# Survey of point defects in crystals that contain carbon: distance to the site's neighbours and change in volume per atom

Each of the 10 point defects in crystals that contain carbon in the table has its distance to the site's neighbours and change in volume per atom from a calculation with PET-OMAD-S, run in UPET.

\begin{tabular}{lrrrr}
\hline
crystal & crystal structure & defect & mean distance to neighbours (Å) & change in volume (\%) \\
\hline
Ti4AlInC2 & P-6m2 & Si-doped, cell of 32 atoms & 2.94 & -1.02 \\
Si6SnC7 & R3m & 14.3\% N & 1.89 & -0.52 \\
Si2CN4 & Aea2 & Ge-doped, cell of 28 atoms & 1.65 & -0.19 \\
Si5Ge3C2 & R3m & Al-doped, cell of 30 atoms & 2.37 & -0.11 \\
Nb2PC & P6\_3/mmc & Ta-doped, cell of 32 atoms & 2.19 & -0.03 \\
Ta2W4CN5 & Cm & 10\% O & 2.25 & 0.53 \\
Hf2CN & P4/mmm & 12.5\% B & 2.30 & 0.74 \\
Zr2CN & Pm & 12.5\% Cl & 2.48 & 2.35 \\
NbSi7C8 & P3m1 & 14.3\% Ga & 1.98 & 2.58 \\
NbMo3C2N2 & P3m1 & P-doped, cell of 32 atoms & 2.33 & 2.83 \\
\hline
\end{tabular}

The change in volume per atom does not follow the distance to the site's neighbours in any clear way within this set. The largest change in volume per atom belongs to P-doped NbMo3C2N2 (2.83 %), the smallest change in volume per atom to Si-doped Ti4AlInC2 (-1.02 %). Nearly the same distance to the site's neighbours does not mean the same change in volume per atom, as Al-doped Si5Ge3C2 (2.37 Å, -0.11 %) and P-doped NbMo3C2N2 (2.33 Å, 2.83 %) show. The 3 crystals that contain niobium have a mean change in volume per atom of 1.79 %, the others one of 0.25 %.